# Table of surface energy and electron affinity for films with (100) faces

For 6 films with (100) faces, the surface energy and electron affinity were calculated with PW91, using SIESTA, and are listed below.

| crystal | crystal structure | film | surface energy (J/m²) | electron affinity (eV) |
|---|---|---|---|---|
| SnO2(100) | rutile | 9.6 Å | 1.094 | 6.7 |
| MnO2(100) | rutile | 4.5 Å | 0.983 | 6.5 |
| Al2O3(100) | C2/m | 17.4 Å | 0.848 | 2.8 |
| CuSbS2(100) | Pnma | 9.2 Å | 0.391 | 4.2 |
| MgZnTe2(100) | Pmn2_1 | 6.7 Å | 0.302 | 3.0 |
| Na5I2Cl3(100) | C2/m | 18.4 Å | 0.264 | 2.9 |

In most cases, a larger electron affinity goes with a higher surface energy. MgZnTe2(100) and Al2O3(100) depart from this tendency. The electron affinity of MgZnTe2(100) is larger (3.0 eV against 2.8 eV), but its surface energy is lower (0.302 J/m² against 0.848 J/m²). The electron affinity ranges from 2.8 eV for Al2O3(100) to 6.7 eV for SnO2(100).